Computed ionisation energy, surface energy, electron affinity and minimum direct gap of films with (100) faces

We calculated the ionisation energy, surface energy, electron affinity and minimum direct gap of 13 films with (100) faces with r2SCAN. The calculations were run in VASP, and the results are collected in the table below.

\begin{tabular}{lrrrrrr}
\hline
crystal & crystal structure & film & ionisation energy (eV) & surface energy (J/m²) & electron affinity (eV) & minimum direct gap (eV) \\
\hline
GeSnO4(100) & P-42\_1m & 9.2 Å & 8.372 & 1.3 & 6.09 & 2.278 \\
GeO2(100) & rutile & 4.4 Å & 9.018 & 1.2 & 5.77 & 3.398 \\
AlGa2P3(100) & C2 & 5.8 Å & 5.711 & 1.1 & 4.93 & 0.785 \\
TiGeO4(100) & P-42\_1m & 9.1 Å & 8.260 & 1.0 & 5.72 & 2.539 \\
ZrTiO4(100) & Pmma & 5.8 Å & 6.701 & 0.9 & 4.05 & 3.029 \\
YClO(100) & P4/nmm & 7.7 Å & 7.035 & 0.8 & 1.81 & 5.303 \\
ZnO(100) & P4\_2/mnm & 8.3 Å & 5.679 & 0.8 & 4.14 & 1.538 \\
Sr4MgZnN4(100) & Cmmm & 10.8 Å & 3.171 & 0.5 & 2.65 & 0.516 \\
CuBiSeO(100) & P4/nmm & 9.7 Å & 4.248 & 0.5 & 4.07 & 0.181 \\
MgCd2S3(100) & Pmn2\_1 & 8.2 Å & 6.448 & 0.5 & 3.82 & 2.625 \\
BaTeS2(100) & P-42\_1m & 14.4 Å & 5.476 & 0.4 & 3.99 & 1.482 \\
K2S3(100) & Cmc2\_1 & 10.8 Å & 4.895 & 0.3 & 3.14 & 1.752 \\
Ca3H2I4(100) & I4/mmm & 13.4 Å & 6.365 & 0.2 & 3.36 & 3.004 \\
\hline
\end{tabular}

Of the crystals listed, GeSnO4(100) has the highest surface energy, at 1.3 J/m², and Ca3H2I4(100) has the lowest surface energy, at 0.2 J/m². Broadly, the electron affinity follows the surface energy: a higher surface energy mostly goes with a larger electron affinity.

Compare YClO(100) with BaTeS2(100): the surface energy of YClO(100) is higher (0.8 J/m² against 0.4 J/m²), while its electron affinity is smaller (1.81 eV against 3.99 eV). This runs against the tendency. For the 3 crystals that contain germanium, the mean surface energy comes to 1.2 J/m². The remaining crystals give a mean of 0.6 J/m².